### Table of mean nearest-neighbour distance, minimum direct gap and electron affinity for films with (10-10) faces that contain oxygen

The data set covers 12 films with (10-10) faces that contain oxygen. For each crystal it gives mean nearest-neighbour distance, minimum direct gap and electron affinity, calculated with PBEsol using Quantum ESPRESSO 7.5.

```
crystal	crystal structure	film	mean nearest-neighbour distance (Å)	minimum direct gap (eV)	electron affinity (eV)
BaZnO2(10-10)	P3_121	6.8 Å	2.05	2.07	2.246
CaMg3Zn2O6(10-10)	–	10 Å, Ca at the surface	2.06	0.63	2.253
LaScO3(10-10)	P6_3/mmc	12.9 Å	2.10	3.10	2.402
MgO(10-10)	wurtzite	5.7 Å	1.90	3.10	2.635
MgZnO2(10-10)	R-3m	4.3 Å	1.89	0.94	3.200
ScAuO2(10-10)	P6_3/mmc	11.2 Å	2.03	1.98	3.332
Mg2ZnO3(10-10)	–	10 Å, Mg at the surface	1.99	0.17	3.856
CuScO2(10-10)	R-3m	5.5 Å	1.82	0.92	4.458
AlInO3(10-10)	P6_3/mmc	5.6 Å	1.89	1.59	4.488
GaInCu2O4(10-10)	P-3m1	5.4 Å	1.88	0.97	4.611
SiO2(10-10)	P3_221	11.4 Å	1.59	2.59	4.817
ZnO(10-10)	wurtzite	8.4 Å	1.90	1.02	4.850
```

A larger electron affinity tends to go with a smaller mean nearest-neighbour distance. Compare ZnO(10-10) with CuScO2(10-10). The electron affinity of ZnO(10-10), 4.850 eV, is larger than the 4.458 eV of CuScO2(10-10). The mean nearest-neighbour distance of ZnO(10-10), 1.90 Å, is larger than the 1.82 Å of CuScO2(10-10). This goes against the tendency. The mean nearest-neighbour distance ranges from 1.59 Å for SiO2(10-10) to 2.10 Å for LaScO3(10-10).